The calculations covered 9 crystals of four elements. They were done in UPET 0.3.1 with PET-OMAD-S+D3(BJ). The table records the isotopically pure lattice thermal conductivity at 300 K, bulk modulus and elastic constant C44 for each.

```
crystal     structure  lattice thermal conductivity at 300 K, single isotopes (W/(m K))  bulk modulus (GPa)  C44 (GPa)
Al2InSb2As      I-4m2                                                               8.2               56.91      30.50
Zn2SiGeSb4        I-4                                                              14.3               57.42      37.27
Al2GaSb2As      I-4m2                                                              21.1               59.55      40.14
MgZnHgS3         P3m1                                                               1.7               66.66      16.55
Zn2SiGeAs4        I-4                                                              18.4               74.07      53.99
Y3Sc2InN6       P-3m1                                                              10.5              183.82     112.02
YSc2In2N5         R3m                                                              10.7              186.85      96.54
Sc2GaIn2N5        R3m                                                               6.8              203.28      90.46
Sc2Ga3InN6      P-3m1                                                               7.8              215.51      96.21
```

Bulk modulus and elastic constant C44 tended to rise together. A higher bulk modulus usually came with a higher elastic constant C44. An exception appeared with MgZnHgS3. Its bulk modulus of 66.66 GPa exceeded the 57.42 GPa of Zn2SiGeSb4. Its elastic constant C44 of 16.55 GPa was nonetheless lower than that of Zn2SiGeSb4, which was 37.27 GPa. Of all the crystals, Y3Sc2InN6 reached the highest elastic constant C44: 112.02 GPa. MgZnHgS3 had the lowest elastic constant C44: 16.55 GPa.